This table gives the mean nearest-neighbour distance and density for 7 crystals of three elements. The values come from calculations with PET-OMat-S, done in UPET. The mean atomic mass follows directly from the formula. No calculation is needed for it.

```json
[
  {"crystal": "TiMnSi2", "structure": "P2_1", "mean atomic mass (u)": 39.74, "mean nearest-neighbour distance (Å)": 2.391, "density (g/cm³)": 4.94},
  {"crystal": "Mn2Fe3Ni7", "structure": "Fmmm", "mean atomic mass (u)": 57.36, "mean nearest-neighbour distance (Å)": 2.498, "density (g/cm³)": 8.39},
  {"crystal": "SmClO", "structure": "P4/nmm", "mean atomic mass (u)": 67.27, "mean nearest-neighbour distance (Å)": 2.575, "density (g/cm³)": 6.15},
  {"crystal": "TiAgGe", "structure": "I4/mmm", "mean atomic mass (u)": 76.12, "mean nearest-neighbour distance (Å)": 2.604, "density (g/cm³)": 7.38},
  {"crystal": "MgInNi2", "structure": "Heusler", "mean atomic mass (u)": 64.13, "mean nearest-neighbour distance (Å)": 2.674, "density (g/cm³)": 7.24},
  {"crystal": "NiPt3W", "structure": "Cm", "mean atomic mass (u)": 165.55, "mean nearest-neighbour distance (Å)": 2.677, "density (g/cm³)": 18.75},
  {"crystal": "MnCrSb2", "structure": "P-3m1", "mean atomic mass (u)": 87.61, "mean nearest-neighbour distance (Å)": 2.747, "density (g/cm³)": 7.10}
]
```

Of all crystals in the table, MnCrSb2 has the largest mean nearest-neighbour distance, at 2.747 Å. The smallest mean nearest-neighbour distance belongs to TiMnSi2, at 2.391 Å. In most cases, a larger mean nearest-neighbour distance goes with a higher mean atomic mass. MgInNi2 and SmClO go against this tendency. The mean nearest-neighbour distance of MgInNi2 is larger, 2.674 Å against 2.575 Å. Yet its mean atomic mass is lower, 64.13 u against 67.27 u. MgInNi2 and NiPt3W are close in mean nearest-neighbour distance (2.674 Å, 2.677 Å). They differ clearly in mean atomic mass (64.13 u, 165.55 u).